# Results for crystals of space group Cm: density and band gap

Calculations with r2SCAN in VASP give the density and band gap listed below for 10 crystals of space group Cm.

| crystal | density (g/cm³) | band gap (eV) |
|---|---|---|
| Lu2NbAlO7 | 6.2 | 4.505 |
| AlGa5N6 | 5.7 | 2.682 |
| Sn4Se5S3 | 5.2 | 0.716 |
| AlGa5Sb6 | 5.3 | 0.418 |
| GePbSb2TeSe4 | 5.9 | 0.242 |
| Ga4P3N | 4.5 | 0.000 |
| Si7GeSn4 | 4.1 | 0.000 |
| TaNb4VC2N4 | 8.8 | 0.000 |
| W2Si3Ge | 10.5 | 0.000 |
| Ta5VN3 | 14.3 | 0.000 |

Knowing the density of a crystal in this table gives no clear indication of its band gap. Of all crystals listed, Ta5VN3 has the highest density (14.3 g/cm³), while Si7GeSn4 has the lowest (4.1 g/cm³).